We calculated the lattice thermal conductivity at 300 K, entropy at 298 K, heat capacity at 300 K and bulk modulus of 8 crystals of space group Pnnm with PBEsol, using VASP 6.6.1, and collect the values below.

```
crystal	lattice thermal conductivity at 300 K (W/(m K))	entropy at 298 K (J/(K·mol of atoms))	isobaric heat capacity at 300 K (J/(K·mol of atoms))	bulk modulus (GPa)
OsP2	43.99	20.46	20.7	230.30
RuP2	45.50	19.14	20.7	208.39
FeP2	78.61	16.75	20.1	201.30
OsAs2	31.05	28.51	23.1	186.16
RuAs2	35.60	27.20	23.0	169.82
FeAs2	38.03	25.35	22.6	159.92
RuSe2	34.62	27.31	23.1	149.69
FeSe2	29.92	25.53	22.8	139.15
```

Crystals with a higher bulk modulus mostly have a higher lattice thermal conductivity at 300 K as well. An exception appears between OsP2 (bulk modulus 230.30 GPa, lattice thermal conductivity at 300 K 43.99 W/(m K)) and FeP2 (bulk modulus 201.30 GPa, lattice thermal conductivity at 300 K 78.61 W/(m K)). The bulk modulus is higher for OsP2, but its lattice thermal conductivity at 300 K is lower. No crystal in the table exceeds the bulk modulus of OsP2, and none falls below that of FeSe2.